Computed minimum direct gap, density and effective electron mass for crystals of space group F-43m

For 12 crystals of space group F-43m, we calculate the minimum direct gap, density and effective electron mass with r2SCAN, running the calculations in GPAW, and collect the results in the table below. The mean atomic mass does not come from the calculations. It follows directly from the chemical formula.

```
crystal     minimum direct gap (eV)  density (g/cm³)  electron mass (mₑ)  mean atomic mass (u)
SiCO4                          6.30              2.2                0.66                    17
TiSiO4                         4.79              1.9                3.93                    23
SiGeO4                         4.96              2.4                0.49                    27
SnSiO4                         3.87              2.6                0.51                    35
SiGe5N8                        2.48              6.2                0.36                    36
HfSiO4                         5.37              3.2                0.64                    45
BaSrZrTiO6                     2.85              5.7                0.65                    46
SrCaZrHfO6                     4.08              5.9                0.52                    49
BaSrZrSnO6                     5.11              6.3                0.46                    53
BaSrHfTiO6                     2.92              6.8                0.69                    55
BaSrZrPbO6                     3.11              6.9                0.38                    62
CsRbPtI6                       0.67              5.2                0.38                   131
```

The density ranges from 1.9 g/cm³ for TiSiO4 up to 6.9 g/cm³ for BaSrZrPbO6. Crystals with a higher density mostly have a higher mean atomic mass as well. The trend does not hold for SiGe5N8 and CsRbPtI6. The density of SiGe5N8 (6.2 g/cm³) exceeds that of CsRbPtI6 (5.2 g/cm³), while the mean atomic mass of SiGe5N8 (36 u) is lower than the 131 u of CsRbPtI6. CsRbPtI6 has the heavier atoms, yet it is the less dense of the two. The reason is that its atoms take up more room, with a volume per atom of 42.061 Å³ against 9.642 Å³ for SiGe5N8, and density is mean atomic mass divided by volume per atom. The 6 crystals that contain silicon have a mean density of 3.1 g/cm³, while the others average 6.1 g/cm³.